Table of lattice parameter b, band gap, lattice parameter c and mean nearest-neighbour distance for crystals of space group P2

The lattice parameter b, band gap, lattice parameter c and mean nearest-neighbour distance given here for 9 crystals of space group P2 are results of HSE06 calculations run in the unnamed code.

| crystal | b (Å) | band gap (eV) | c (Å) | mean nearest-neighbour distance (Å) |
|---|---|---|---|---|
| TaNbIn2O8 | 5.794 | 5.0 | 5.15 | 1.953 |
| MgMnW2O8 | 5.736 | 3.2 | 4.95 | 1.872 |
| Sc2TaNbO8 | 5.682 | 5.4 | 5.10 | 1.943 |
| TaNbBi2O8 | 5.656 | 3.5 | 5.38 | 1.996 |
| TaNbGa2O8 | 5.571 | 4.9 | 4.95 | 1.920 |
| Ta3Mo3C5N | 5.087 | 0.0 | 6.39 | 2.189 |
| Ta3Mo3C4N2 | 5.070 | 0.0 | 6.38 | 2.189 |
| Ta3Mo3CN5 | 5.013 | 0.0 | 6.37 | 2.182 |
| Cu5Au5Sn2 | 4.716 | 0.0 | 7.53 | 2.727 |

The 5 crystals that contain oxygen have a mean band gap of 4.4 eV. The others have a mean band gap of 0.0 eV. A larger lattice parameter b mostly goes with a larger band gap in this table. The tendency does not hold for MgMnW2O8 and TaNbGa2O8. Although MgMnW2O8 has a larger lattice parameter b, 5.736 Å against 5.571 Å, its band gap of 3.2 eV is smaller than the 4.9 eV of TaNbGa2O8.